The following table summarises calculated Poisson's ratio and linear thermal expansion coefficient at 300 K for 19 crystals of two elements, obtained with PBEsol in VASP 6.6.1.

```
crystal,structure,Poisson's ratio,linear thermal expansion at 300 K (×10⁻⁶/K)
SiC,Imm2,0.22,2.15
Si3Pb,Fmm2,0.29,2.78
BaO,zinc blende,0.42,4.03
NbN,NiAs type,0.26,4.73
TiN,P6_3/mmc,0.31,4.88
TiW2,I4/mmm,0.37,5.72
MoSi2,P6_222,0.21,6.89
Ru2Si,P-62m,0.32,6.97
TaNb,CsCl type,0.38,6.98
PtRh,P4/mmm,0.31,7.88
Al2S3,Cc,0.21,8.25
RhTe2,Pa-3,0.28,8.50
CuBr,zinc blende,0.39,10.87
Bi4Te3,R-3m,0.26,13.23
Te5Se,P1,0.24,14.97
AlAg,Pmmn,0.33,17.06
InAs,NiAs type,0.34,17.52
Sr2Bi,I4/mmm,0.21,20.16
NaPb,P4/mmm,0.28,31.35
```

Comparing the linear thermal expansion coefficient at 300 K with the Poisson's ratio across the table reveals no clear trend. Taking the 4 crystals that contain silicon as one group, their mean linear thermal expansion coefficient at 300 K comes to 4.70 ×10⁻⁶/K, against 11.74 ×10⁻⁶/K for all other crystals in the table.